Effective electron mass and electronic permittivity of crystals that contain gold

The table lists the effective electron mass and electronic permittivity of 11 crystals that contain gold, calculated with r2SCAN in the unnamed code. The column for mean atomic mass is derived from the formula and does not depend on the calculations.

```
crystal     structure  electron mass (mₑ)  electronic relative permittivity  mean atomic mass (u)
Ca2AuBrO2        R-3m                 0.6                             4.031                  64.8
Cs4Au6S5         P31m                 0.7                             4.137                 124.9
AuCSN             R3m                 0.5                             4.753                  63.8
Au2BrCl        I4_1md                 0.4                             4.813                 127.3
YAuO2            R-3m                 0.4                             5.121                  79.5
Y2Au2SO3           Pm                 0.7                             5.433                  81.5
Al2Au2SeS3         C2                 0.3                             6.464                  77.9
Mg2AlAuTe4      I-42m                 0.2                             6.997                  97.9
AlAuS2       P6_3/mmc                 0.3                             7.019                  72.0
GaAuSiSe4         I-4                 0.2                             7.904                  87.2
AuBS2           I-42d                 0.2                             9.258                  68.0
```

A higher electronic permittivity generally goes with a smaller effective electron mass in this set. Y2Au2SO3 and AuCSN depart from this tendency. Y2Au2SO3 has the higher electronic permittivity (5.433 against 4.753), yet its effective electron mass (0.7 mₑ) is larger than that of AuCSN (0.5 mₑ). Averaged over the 3 crystals that contain oxygen, the electronic permittivity is 4.862. For the remaining crystals, the mean is 6.418.